Crystals that contain nickel and their calculated maximum atomic spin moment and band gap on the k-point mesh

Table 1 gives calculated values of maximum atomic spin moment and band gap on the k-point mesh for 16 crystals that contain nickel. The calculations used r2SCAN and were run in VASP. The atomic positions and cell shapes had been optimised with PBE+U in advance. Zero stands for any gap under 0.1 eV.

\begin{tabular}{lrrr}
\hline
crystal & structure & max. spin moment of an atom (μB) & gap on the k-point mesh (eV) \\
\hline
RbCdNiF6 & Imma & 0.9 & 1.3 \\
NaLuNi6O8 & P1 & 1.0 & 0.0 \\
La8CoNi3O17 & C2 & 1.5 & 0.5 \\
SrNi2Bi2O8 & R-3 & 1.6 & 0.0 \\
Li3NbNi2O6 & C2/m & 1.6 & 2.8 \\
Li4NiSi2O7 & Cc & 1.7 & 1.9 \\
NiCuAs2O7 & P2\_1 & 1.7 & 0.8 \\
Ba3NiIr2O9 & P6\_3/mmc & 1.7 & 0.0 \\
Rb2ZrNi3F12 & R-3m & 1.8 & 2.7 \\
TlNi3F7 & Imma & 1.8 & 1.6 \\
NiSnOF5 & C2/m & 1.9 & 0.9 \\
YCo3Ni4O12 & Im-3 & 1.9 & 0.0 \\
CsNiSi3O8 & C2 & 2.0 & 1.6 \\
Zn4Co3NiO8 & Cm & 2.6 & 0.1 \\
YCo2NiO6 & Cmcm & 2.6 & 0.2 \\
Li4MnNi3O8 & R-3m & 2.9 & 0.0 \\
\hline
\end{tabular}

Of the crystals listed, Li4MnNi3O8 has the largest maximum atomic spin moment, at 2.9 μB. The smallest maximum atomic spin moment belongs to RbCdNiF6, at 0.9 μB. Knowing the maximum atomic spin moment of a crystal in this table says little about its band gap on the k-point mesh.

The calculations do not establish that all of these crystals can be made. Several exist only as theoretical structures.